The table lists gap between filled and empty levels and defect formation energy for 15 point defects in crystals that contain tellurium. All values were calculated with PBE in GPAW.

```
crystal     crystal structure                                                       defect  gap between filled and empty levels (eV)  defect formation energy (eV)
Mg3TeSeS                 P3m1         Mg vacancy (next to 1 Se and 3 Te), cell of 53 atoms                                      0.00                          3.21
CsKTeCl6                F-43m                                 Cs vacancy, cell of 35 atoms                                      0.00                          4.72
MgZn3Te4                P-43m                                 Mg vacancy, cell of 31 atoms                                      0.00                          3.11
Pd2TeSe3                 P2_1                   Se vacancy (site 2 of 3), cell of 23 atoms                                      0.31                          1.56
ZnTe                 wurtzite                                 Te vacancy, cell of 35 atoms                                      1.25                          2.03
Zn4TeSeS2                 R3m                    S vacancy (site 2 of 2), cell of 31 atoms                                      0.52                          3.49
RbLiCu2Te2              P-3m1                                 Cu vacancy, cell of 23 atoms                                      0.00                         -0.18
Zn4Te2SeS                Amm2                                 Te vacancy, cell of 31 atoms                                      1.07                          2.95
SnPbTeSe2                   –                   Se-on-Te antisite, sheet, cell of 35 atoms                                      0.00                         -0.44
Sb4Te3S3                    –      Sb-on-S antisite (6-fold site), sheet, cell of 20 atoms                                      0.00                          1.34
MgCd3Te4                 P3m1                          Cd-on-Mg antisite, cell of 32 atoms                                      0.89                          0.84
GeSb2Te3Se                  –  Te vacancy (next to 3 Ge and 3 Sb), sheet, cell of 27 atoms                                      0.41                          1.42
Pb2TeSe                  R-3m                          Te-on-Se antisite, cell of 32 atoms                                      0.54                          0.36
LiInTe2                 I-42d                                 Te vacancy, cell of 31 atoms                                      1.13                          1.74
BiSbTe3                     –                   Bi-on-Sb antisite, sheet, cell of 20 atoms                                      0.83                         -0.27
```

No clear link between gap between filled and empty levels and defect formation energy appears here. Neutral defects only. Each energy assumes atoms are exchanged with the pure elements.